**Crystals of space group Cmmm that contain arsenic, with mean nearest-neighbour distance, formation energy and lattice parameter c**

Here are 7 crystals of space group Cmmm that contain arsenic. The mean nearest-neighbour distance, formation energy and lattice parameter c in each row come from LDA calculations run in the unnamed code.

```json
[
  {"crystal": "NbAsO4", "mean nearest-neighbour distance (Å)": 1.987, "formation energy (eV/atom)": -2.171, "c (Å)": 3.08},
  {"crystal": "LiGa2As2", "mean nearest-neighbour distance (Å)": 2.602, "formation energy (eV/atom)": -0.024, "c (Å)": 2.73},
  {"crystal": "Ga2HgAs2", "mean nearest-neighbour distance (Å)": 2.646, "formation energy (eV/atom)": 0.058, "c (Å)": 2.73},
  {"crystal": "MgGa2As2", "mean nearest-neighbour distance (Å)": 2.581, "formation energy (eV/atom)": 0.097, "c (Å)": 2.72},
  {"crystal": "Ga2CdAs2", "mean nearest-neighbour distance (Å)": 2.620, "formation energy (eV/atom)": 0.098, "c (Å)": 2.71},
  {"crystal": "Ga2AgAs2", "mean nearest-neighbour distance (Å)": 2.623, "formation energy (eV/atom)": 0.119, "c (Å)": 2.67},
  {"crystal": "ZnGa2As2", "mean nearest-neighbour distance (Å)": 2.595, "formation energy (eV/atom)": 0.107, "c (Å)": 2.65}
]
```

The lattice parameter c ranges from 2.65 Å for ZnGa2As2 up to 3.08 Å for NbAsO4. Crystals with a higher formation energy mostly have a smaller lattice parameter c. ZnGa2As2 and Ga2AgAs2 are one counterexample. The formation energy of Ga2AgAs2 (0.119 eV/atom) is higher than that of ZnGa2As2 (0.107 eV/atom), but the lattice parameter c of Ga2AgAs2 (2.67 Å) is larger than that of ZnGa2As2 (2.65 Å).